Calculated band gaps for crystals that contain gallium

The band gaps of 7 crystals that contain gallium are tabulated below. I obtained them from calculations with optB88-vdW, carried out in SIESTA. The crystal structures were relaxed beforehand with PBE. Unlike the calculated columns, the mean atomic mass needs nothing beyond the formula.

| crystal | band gap (eV) | mean atomic mass (u) |
|---|---|---|
| Sc2GaInO6 (R32) | 3.038 | 37.04 |
| ScGa2InN4 (R3m) | 0.942 | 44.41 |
| Ga3InP4 (R3m) | 0.875 | 55.99 |
| Ga2BAsN4 (Pm) | 0.484 | 35.15 |
| AlGaCoRu (P4mm) | 0.000 | 64.18 |
| Ga3InAs4 (R3m) | 0.000 | 77.96 |
| Ga3InSb4 (R3m) | 0.000 | 101.38 |

The data show an inverse link between band gap and mean atomic mass, although some crystals may not follow it. One exception is ScGa2InN4: its band gap is larger than that of Ga2BAsN4 (0.942 eV against 0.484 eV), yet its mean atomic mass is higher (44.41 u against 35.15 u).